## Calculated effective hole mass, band gap, lattice parameter c and density of crystals of space group C222 that contain phosphorus

The table below lists effective hole mass, band gap, lattice parameter c and density for 13 crystals of space group C222 that contain phosphorus. All values were calculated with PBEsol in VASP 6.6.1.

| crystal | hole mass (mₑ) | band gap (eV) | c (Å) | density (g/cm³) |
|---|---|---|---|---|
| Al5InP6 | 0.358 | 1.492 | 5.535 | 2.845 |
| Al4GaInP6 | 0.294 | 1.485 | 5.538 | 3.132 |
| Al2GaP3 | 0.299 | 1.467 | 5.460 | 2.946 |
| AlGaInP3 | 0.239 | 1.422 | 5.583 | 3.852 |
| Ga6AsP5 | 0.188 | 1.362 | 5.472 | 4.379 |
| Al6AsP5 | 0.325 | 1.322 | 5.505 | 2.599 |
| Al3AsP2 | 0.304 | 1.213 | 5.540 | 2.837 |
| Al6SbAs4P | 0.247 | 1.075 | 5.728 | 3.627 |
| Al2Ga4P3N3 | 0.494 | 0.917 | 4.965 | 4.309 |
| Zn3CdP8 | 0.242 | 0.787 | 4.217 | 4.072 |
| B6SbAsP4 | 0.268 | 0.674 | 4.677 | 4.156 |
| AlGaIn4As2P4 | 0.125 | 0.636 | 5.794 | 4.702 |
| In6AsP5 | 0.084 | 0.407 | 5.914 | 4.919 |

Crystals with a higher density tend to have a smaller effective hole mass. Compare Al2Ga4P3N3 and Al4GaInP6: the density is higher for Al2Ga4P3N3 (4.309 g/cm³ against 3.132 g/cm³), while the effective hole mass of Al2Ga4P3N3 is larger (0.494 mₑ against 0.294 mₑ). Ga6AsP5 and Al2Ga4P3N3 have nearly the same density (4.379 g/cm³ and 4.309 g/cm³) but clearly different effective hole masses (0.188 mₑ and 0.494 mₑ). For the 9 crystals that contain aluminium, the effective hole mass averages 0.298 mₑ. The other crystals average 0.196 mₑ. Among these crystals, Al2Ga4P3N3 has the largest effective hole mass (0.494 mₑ) and In6AsP5 the smallest (0.084 mₑ).